This table holds calculated densities for 11 crystals of four elements. The calculations were done in LAMMPS 22 Jul 2025 at the rigid-ion Morse level. One column, the mean atomic mass, comes from the formula rather than from the calculations.

| crystal | structure | mean atomic mass (u) | density (g/cm³) |
|---|---|---|---|
| Ba3SrSn4O12 | Im-3m | 58.3 | 6.97 |
| Sr2ZrSnO6 | Fm-3m | 48.1 | 5.74 |
| SrCaSn2O6 | I-42m | 46.1 | 5.92 |
| BaCaZr2O6 | Imm2 | 45.6 | 5.39 |
| CrCuSn2O6 | R3 | 44.9 | 6.86 |
| BaCaGe2O6 | P4/mmm | 41.9 | 6.17 |
| BaAl2SnO6 | R32 | 40.6 | 6.10 |
| Ba3Sr5Ti8O24 | P4/mmm | 40.4 | 5.43 |
| SrMgTi2O6 | Fm-3m | 30.4 | 4.35 |
| ZrSi4GeO12 | C2 | 26.0 | 3.11 |
| Li2TiCoO4 | Cm | 23.1 | 4.21 |

- Of the crystals in the table, Ba3SrSn4O12 has the highest density (6.97 g/cm³) and ZrSi4GeO12 the lowest (3.11 g/cm³).
- As a rule, the density is higher where the mean atomic mass is higher, though the rule is not strict.
- One exception is Sr2ZrSnO6. Its mean atomic mass is higher than that of CrCuSn2O6 (48.1 u against 44.9 u), and still its density, at 5.74 g/cm³, is lower than that of CrCuSn2O6, at 6.86 g/cm³.
- Why is Sr2ZrSnO6 less dense than CrCuSn2O6 when its atoms are heavier? Density is the mean atomic mass divided by the volume per atom, and the volume per atom of Sr2ZrSnO6 is 13.91 Å³, compared with 10.87 Å³ for CrCuSn2O6. The larger volume more than makes up for the greater mass.
- Another such case is BaCaZr2O6 compared with BaAl2SnO6. The mean atomic mass of BaCaZr2O6, 45.6 u, is higher than the 40.6 u found for BaAl2SnO6, yet the density of BaCaZr2O6 (5.39 g/cm³) is lower than that of BaAl2SnO6 (6.10 g/cm³).
- The volume per atom of BaCaZr2O6 is 14.04 Å³, that of BaAl2SnO6 only 11.06 Å³. This difference accounts for the lower density of BaCaZr2O6, despite its heavier atoms, because density is the mean atomic mass divided by the volume per atom.
- The 5 crystals that contain tin have a mean density of 6.32 g/cm³. For the others, the mean is 4.78 g/cm³.